Computed volume per atom, density of states near the Fermi level and formation energy of crystals of space group Amm2

What you see in the table are the volume per atom, density of states near the Fermi level and formation energy of 11 crystals of space group Amm2, calculated with PBEsol using Quantum ESPRESSO 7.5.

```
crystal     volume per atom (Å³)  DOS within 0.2 eV of the Fermi level (states/eV per atom)  formation energy (eV/atom)
Ti3Mo3Si4                  14.34                                                      0.728                      -0.667
Nb2VRu3Si3                 14.09                                                      0.819                      -0.627
VMnAlB2                     9.42                                                      0.595                      -0.572
Nb3V2N5                     9.76                                                      0.148                      -1.324
Ni2Pd4Ge3                  13.76                                                      0.319                      -0.430
AgAu2Ge                    17.08                                                      0.360                       0.037
TiTaSi4                    14.23                                                      0.436                      -0.521
HfTiGe2                    16.91                                                      0.446                      -0.528
W3Mo2N5                    10.01                                                      0.510                      -0.406
Y3Sc3FeSb2                 23.42                                                      1.020                      -0.620
HfTi3CN                    13.22                                                      0.563                      -1.066
```

The volume per atom spans from 9.42 Å³ for VMnAlB2 up to 23.42 Å³ for Y3Sc3FeSb2. In this table there is no clear connection between the volume per atom and the formation energy.